This table lists the Debye temperature, estimated Vickers hardness and volume per atom of 12 crystals that contain arsenic. All values were calculated with MACE-MPA-0 in MACE.

```
crystal            elastic Debye temperature (K)  estimated Vickers hardness (GPa)  volume per atom (Å³)
In4SbAs2P (I-4)                            209.5                              3.02                 30.30
Ga2In2Sb3As (Pm)                           211.2                              3.24                 31.50
GaIn2As3 (Cm)                              238.4                              3.72                 27.75
GaInAs2 (Cm)                               241.2                              3.68                 26.82
In4AsP3 (P-43m)                            260.3                              3.98                 27.37
Ga2In4As3P3 (P1)                           267.7                              4.18                 26.04
AlGa3SbAs3 (Amm2)                          273.8                              4.24                 25.13
Ga2In2AsP3 (Cmm2)                          306.5                              4.93                 24.42
Al3Ga4As7 (Cm)                             321.3                              5.16                 23.53
GaAlAs2 (R3m)                              325.9                              5.18                 23.50
Al3In2As2P3 (Cm)                           345.2                              5.19                 23.84
B5Sb2AsP2 (R3m)                            469.0                              8.78                 14.82
```

The volume per atom ranges from 14.82 Å³ for B5Sb2AsP2 to 31.50 Å³ for Ga2In2Sb3As. Across the table, a larger volume per atom tends to go with a lower Debye temperature. Ga2In2Sb3As and In4SbAs2P go against this tendency. Ga2In2Sb3As has the larger volume per atom of the two (31.50 Å³ against 30.30 Å³), yet its Debye temperature (211.2 K) is higher than that of In4SbAs2P (209.5 K). The mean volume per atom is 27.25 Å³ among the 8 crystals that contain indium and 21.75 Å³ among the others.